### Computed longitudinal speed of sound and Poisson's ratio of crystals of space group I-4

The table lists 17 crystals of space group I-4 with their longitudinal speed of sound and Poisson's ratio. We calculated these values with PET-OMAD-S, using UPET.

| crystal | longitudinal speed of sound (km/s) | Poisson's ratio |
|---|---|---|
| MgAl2GeN4 | 8.9 | 0.263 |
| BPO4 | 7.0 | 0.103 |
| LaYV2O8 | 6.2 | 0.337 |
| AlPO4 | 4.8 | 0.080 |
| Mg2SiSnAs4 | 4.6 | 0.320 |
| Zn2GeSnAs4 | 4.4 | 0.273 |
| GaPO4 | 4.2 | 0.153 |
| Si2Ge4SnPb | 4.2 | 0.291 |
| Ga2CdS4 | 4.1 | 0.262 |
| Li2AlGaSe4 | 3.9 | 0.306 |
| Al2CdSe4 | 3.7 | 0.265 |
| ZnHgSiSe4 | 3.3 | 0.281 |
| Li2GaInTe4 | 3.0 | 0.309 |
| Ga2HgTe4 | 2.8 | 0.253 |
| In2HgTe4 | 2.5 | 0.248 |
| Tl2CdTe4 | 2.5 | 0.268 |
| ZrSnSe4 | 1.9 | 0.334 |

LaYV2O8 has the highest Poisson's ratio in the table, at 0.337. AlPO4 has the lowest, at 0.080. The table gives no clear link between the Poisson's ratio and the longitudinal speed of sound.